### Crystals of space group R3c, calculated birefringence and density

The table lists birefringence and density for 9 crystals of space group R3c, calculated with PBEsol in VASP.

```
crystal  birefringence, extraordinary less ordinary index  density (g/cm³)
LuAlO3                                             −0.043            8.344
LiTaO3                                              0.033            7.442
NaTaO3                                              0.016            7.039
AlInO3                                             −0.064            6.171
YGaO3                                              −0.061            6.109
CsPbF3                                             −0.005            6.064
ScInO3                                             −0.069            5.657
NaNbO3                                             −0.065            4.566
ScAlO3                                             −0.065            4.085
```

Density is highest for LuAlO3 (8.344 g/cm³) and lowest for ScAlO3 (4.085 g/cm³). Birefringence tends to be higher where density is higher. LuAlO3 and NaTaO3 go against this: LuAlO3 has the higher density (8.344 g/cm³ against 7.039 g/cm³) but the lower birefringence (-0.043 against 0.016). YGaO3 and CsPbF3 have nearly equal density (6.109 g/cm³, 6.064 g/cm³) but clearly different birefringence (-0.061, -0.005).